**Computed band gap and effective hole mass for a set of crystals of space group F-43m**

The following table lists 11 crystals of space group F-43m together with their band gap and effective hole mass, values that were obtained from PBE calculations carried out in CP2K. Structural relaxation had been performed earlier with PBEsol, and the resulting crystal structures were used as they were.

| crystal | band gap (eV) | hole mass (mₑ) |
|---|---|---|
| MgAl4CdO8 | 3.640 | 1.1 |
| Sc4ZnCdO8 | 3.143 | 0.9 |
| BaHfTiSnO6 | 2.286 | 0.8 |
| HfTiSnPbO6 | 2.076 | 0.4 |
| Al2AsP | 1.463 | 0.3 |
| KLaNbBiO6 | 1.402 | 0.3 |
| Li5SbO | 0.819 | 0.3 |
| MgFePbH6 | 0.679 | 2.9 |
| Li5PO | 0.664 | 0.3 |
| Al2SbAs | 0.504 | 0.2 |
| Li5AsO | 0.419 | 0.2 |

As a rough tendency, rather than a strict rule, the band gap is larger for those crystals whose effective hole mass is larger. An exception can be seen in MgFePbH6 compared with HfTiSnPbO6, since MgFePbH6 has a larger effective hole mass (2.9 mₑ as opposed to 0.4 mₑ) but a smaller band gap (0.679 eV as opposed to 2.076 eV). It is well established that PBE tends to give band gaps smaller than those found by measurement. These results say nothing about whether each crystal can be made in practice, and some of the structures considered are purely hypothetical.